Change in volume per atom and distance to the site's neighbours of point defects in crystals that contain aluminium

The following table holds calculated values. It gives the change in volume per atom and distance to the site's neighbours for 11 point defects in crystals that contain aluminium. The calculations used PET-MAD-S 1.6 in UPET.

```
crystal     crystal structure                                                               defect  change in volume (%)  mean distance to neighbours (Å)
Al2PN                     R3m                                                             7.14% Si                -0.404                            1.801
Al2GaAs3                 P3m1                                                               25% Si                -0.465                            2.413
Zr2AlC               P6_3/mmc                                            S-doped, cell of 32 atoms                 1.601                            2.448
AlGaBiSb                 P3m1                    25% Si, +0.75% biaxial strain in the (0001) plane                -2.228                            2.498
Al2Ga4As5N                 Pm                                           Sn-doped, cell of 24 atoms                 2.481                            2.553
AlRu                   P4/mmm  Ga-doped, −2.4% biaxial strain in the (001) plane, cell of 32 atoms                 0.074                            2.554
Al3In2As5                Imm2                                           Sn-doped, cell of 30 atoms                 1.784                            2.674
AlGaInAsP2                 Cm                                           Te-doped, cell of 36 atoms                 2.261                            2.730
LiAl                    Fd-3m                                           In-doped, cell of 32 atoms                 2.670                            2.815
TiTaAl6                  Cmmm  Sn-doped, +1.5% biaxial strain in the (001) plane, cell of 32 atoms                 0.648                            2.873
Al                        fcc                                                             6.25% In                 4.039                            2.916
```

In most cases, the crystal with the larger change in volume per atom also has the larger distance to the site's neighbours. Sn-doped Al2Ga4As5N and Sn-doped TiTaAl6 form an exception. Sn-doped Al2Ga4As5N has the larger change in volume per atom of the two, with 2.481 % against 0.648 %. Its distance to the site's neighbours, however, is smaller, with 2.553 Å against 2.873 Å. Al2PN with 7.14% Si and AlGaBiSb with 25% Si form another exception. Al2PN with 7.14% Si has the larger change in volume per atom, at -0.404 % against -2.228 %. Yet its distance to the site's neighbours is smaller, at 1.801 Å against 2.498 Å. The largest change in volume per atom belongs to Al with 6.25% In. The smallest change in volume per atom belongs to AlGaBiSb with 25% Si.